Computed density and volume per atom for a set of crystals of two elements

This table collects the density and volume per atom of 9 crystals of two elements. The values come from mBEEF calculations carried out in GPAW 26.7.0. Mean atomic masses are taken from the formulas, not from the calculations.

| crystal | structure | mean atomic mass (u) | density (g/cm³) | volume per atom (Å³) |
|---|---|---|---|---|
| SiC | wurtzite | 20 | 3.2 | 10.33 |
| CuO | P4_2/mmc | 40 | 6.0 | 11.09 |
| GaN | wurtzite | 42 | 5.9 | 11.73 |
| ZnS | wurtzite | 49 | 4.1 | 19.94 |
| ZrS2 | CdI2 type | 52 | 3.4 | 25.21 |
| CdS | wurtzite | 72 | 4.7 | 25.75 |
| HfS2 | CdI2 type | 81 | 5.8 | 23.16 |
| MoSe2 | P6_3/mmc | 85 | 6.1 | 22.89 |
| MoTe2 | P6_3/mmc | 117 | 6.8 | 28.68 |

Where the volume per atom is larger, the mean atomic mass is mostly higher too. The trend does not hold for ZrS2 against MoSe2. Although ZrS2 has a larger volume per atom, 25.21 Å³ compared with 22.89 Å³, its mean atomic mass of 52 u is lower than the 85 u of MoSe2. The largest volume per atom in the table belongs to MoTe2 (28.68 Å³), the smallest to SiC (10.33 Å³).